Calculated density of states near the Fermi level, change in volume per atom, distance to the site's neighbours and substitution energy for point defects in crystals that contain tin

Each row is one of 8 point defects in crystals that contain tin. The columns give the density of states near the Fermi level, change in volume per atom, distance to the site's neighbours and substitution energy. These are calculated values, obtained with PBE in GPAW.

```
crystal    crystal structure                      defect  DOS within 0.4 eV of the Fermi level (states/eV per atom)  change in volume (%)  mean distance to neighbours (Å)  substitution energy (eV)
Li2AgSn                F-43m  Mg-doped, cell of 32 atoms                                                        0.3                  1.23                             2.94                       0.1
LiScSn          half-Heusler  Zn-doped, cell of 24 atoms                                                        0.3                  0.14                             2.78                      -0.2
SiGe3Sn2                P3m1  Sb-doped, cell of 24 atoms                                                        0.2                  1.04                             2.70                       0.4
Si2Ge3Sn                P3m1  Ta-doped, cell of 24 atoms                                                        0.2                 -1.64                             2.53                       2.2
Ge7Sn                   Pmm2  Ga-doped, cell of 32 atoms                                                        0.1                 -1.41                             2.49                      -0.1
Si2Ge5Sn                P3m1  Ga-doped, cell of 32 atoms                                                        0.1                 -1.62                             2.45                      -0.2
Si2GeSnC2              I-4m2  Sb-doped, cell of 30 atoms                                                        0.1                  0.19                             2.17                       1.1
Si5GeSnC5               P3m1  Ga-doped, cell of 48 atoms                                                        0.1                  1.05                             2.07                       0.5
```

Mg-doped Li2AgSn has the largest distance to the site's neighbours in the table, 2.94 Å. Ga-doped Si5GeSnC5 has the smallest distance to the site's neighbours, 2.07 Å. In most cases, the distance to the site's neighbours is larger where the density of states near the Fermi level is higher. This is a tendency, not a rule. Of the crystals listed, 5 contain silicon. On average their distance to the site's neighbours is 2.38 Å. The other crystals average 2.74 Å.